For each of 12 point defects in crystals that contain titanium, the following table gives the change in volume per atom and distance to the site's neighbours as calculated with r2SCAN in VASP 6.6.1.

```
crystal	crystal structure	defect	change in volume (%)	mean distance to neighbours (Å)
TiTaSi2	P-6m2	Al-doped, cell of 36 atoms	0.43	2.801
KLaTi2O6	P4/mmm	16.7% N	1.89	2.037
Ti5S8	C2/m	Cl-doped, cell of 26 atoms	0.64	2.615
TiTa3C4	Pm-3m	25% W	0.07	2.240
BaTiSe3	P3m1	16.7% As	0.02	3.069
Ti3IrSi4	Pm	25% Ga	2.02	2.608
Ti3Ir	Pm-3n	12.5% Cd	1.54	2.896
TiCr2	cubic Laves	Mo-doped, cell of 24 atoms	1.78	2.484
Ti2GaCuO6	R3	Co-doped, cell of 40 atoms	-0.21	2.105
TiRu	CsCl type	6.25% W	0.11	2.652
TiSi	Pnma	25% Sb	9.52	2.769
SrTiO3	cubic perovskite	Y-doped, cell of 40 atoms	-0.52	2.683
```

The smallest distance to the site's neighbours is found for KLaTi2O6 with 16.7% N (2.037 Å), the largest distance to the site's neighbours for BaTiSe3 with 16.7% As (3.069 Å). No clear relation between the distance to the site's neighbours and the change in volume per atom is apparent in this table. Despite nearly equal distance to the site's neighbours (2.801 Å for Al-doped TiTaSi2, 2.769 Å for TiSi with 25% Sb), these two crystals differ clearly in change in volume per atom (0.43 % and 9.52 %).